Band gap, density and volume per atom calculated for crystals of space group I4_1/amd that contain germanium

The band gap, density and volume per atom shown here were obtained from r2SCAN calculations in the unnamed plane-wave code for 7 crystals of space group I4_1/amd that contain germanium.

| crystal | band gap (eV) | density (g/cm³) | volume per atom (Å³) |
|---|---|---|---|
| Au2Ge | 0.00 | 13.146 | 19.65 |
| ThGe2 | 0.00 | 9.112 | 22.92 |
| HfGeO4 | 5.06 | 7.515 | 11.60 |
| ThGeO4 | 4.71 | 7.090 | 14.39 |
| LaGe2 | 0.00 | 6.525 | 24.11 |
| ZrGeO4 | 5.12 | 5.353 | 11.78 |
| SiGeO4 | 3.11 | 4.940 | 9.23 |

Crystals with a larger band gap tended to have a smaller volume per atom. ZrGeO4 and SiGeO4 went against this. With 5.12 eV, ZrGeO4 had a larger band gap than SiGeO4, which had 3.11 eV. Even so, the volume per atom of ZrGeO4, 11.78 Å³, was larger than that of SiGeO4, 9.23 Å³. The 4 crystals that contain oxygen had a mean volume per atom of 11.75 Å³, while the mean for the remaining crystals was 22.23 Å³.